A table of band gap and formation energy for crystals that contain lead

Here we compare 11 crystals that contain lead by their band gap and formation energy. Every value comes from an optB88-vdW calculation in CP2K.

```json
[
  {"crystal": "NaPb (R-3m)", "band gap (eV)": 0.0, "formation energy (eV/atom)": -0.12},
  {"crystal": "AlPd3Pb2Br2 (Imm2)", "band gap (eV)": 0.0, "formation energy (eV/atom)": -0.35},
  {"crystal": "Ba3PbS4 (Pm-3m)", "band gap (eV)": 1.8, "formation energy (eV/atom)": -1.98},
  {"crystal": "Pb4Te2SeS (P2/m)", "band gap (eV)": 0.6, "formation energy (eV/atom)": -0.56},
  {"crystal": "ZnSi4PbN2 (P-6m2)", "band gap (eV)": 0.0, "formation energy (eV/atom)": 0.21},
  {"crystal": "GePb6C7 (R3m)", "band gap (eV)": 0.0, "formation energy (eV/atom)": 1.24},
  {"crystal": "Si4Ge3Pb2C3 (P3m1)", "band gap (eV)": 0.0, "formation energy (eV/atom)": 0.20},
  {"crystal": "SnPbCl4 (Pmn2_1)", "band gap (eV)": 3.3, "formation energy (eV/atom)": -1.35},
  {"crystal": "Ca3LaPb8 (P-4m2)", "band gap (eV)": 0.0, "formation energy (eV/atom)": -0.24},
  {"crystal": "ZnPbSe2 (P3m1)", "band gap (eV)": 0.6, "formation energy (eV/atom)": -0.52},
  {"crystal": "AlPd3Pb2Cl2 (Imm2)", "band gap (eV)": 0.0, "formation energy (eV/atom)": -0.38}
]
```

Where the formation energy is higher, the band gap tends to be smaller. The trend does not hold for SnPbCl4 and Ba3PbS4. The formation energy of SnPbCl4 (-1.35 eV/atom) exceeds that of Ba3PbS4 (-1.98 eV/atom), while the band gap of SnPbCl4 (3.3 eV) is larger than the 1.8 eV of Ba3PbS4.